## Volume per atom and density across crystals that contain titanium, computed values

For 10 crystals that contain titanium we computed the volume per atom and density with PBE in SIESTA, and the results are collected in the table. The mean atomic mass is included for reference and is simply worked out from the formula of each crystal.

| crystal | structure | volume per atom (Å³) | density (g/cm³) | mean atomic mass (u) |
|---|---|---|---|---|
| TiRe7 | P2/m | 15.1 | 18.53 | 168.9 |
| TiTa7 | P2/m | 18.2 | 14.99 | 164.3 |
| Ti2Pd3 | Cmcm | 15.7 | 8.78 | 83.0 |
| TiSnPb2O6 | P4/mmm | 13.4 | 8.37 | 67.7 |
| TiTa2NbO8 | Cmmm | 11.7 | 7.43 | 52.6 |
| HfTi3Si3Ge | Pm | 16.0 | 6.22 | 59.9 |
| TiZn | CsCl type | 15.4 | 6.09 | 56.6 |
| Ti3VSi2Ge2 | Pm | 15.3 | 5.37 | 49.5 |
| TiAlGa2P4 | Pm | 21.7 | 3.24 | 42.3 |
| LiTi2 | I4/mmm | 18.3 | 3.11 | 34.2 |

There is a tendency in the table: a higher density mostly comes with a higher mean atomic mass. The tendency does not hold for TiTa2NbO8 and HfTi3Si3Ge. The density of TiTa2NbO8 is higher, 7.43 g/cm³ compared with 6.22 g/cm³, but its mean atomic mass, 52.6 u, is lower than that of HfTi3Si3Ge, 59.9 u. Although the atoms of HfTi3Si3Ge are heavier, HfTi3Si3Ge is the less dense of the two because they take up more room: 16.0 Å³ per atom against 11.7 Å³ for TiTa2NbO8.

With PBE, calculated volumes usually come out a little larger than measured, so the densities are a little too low.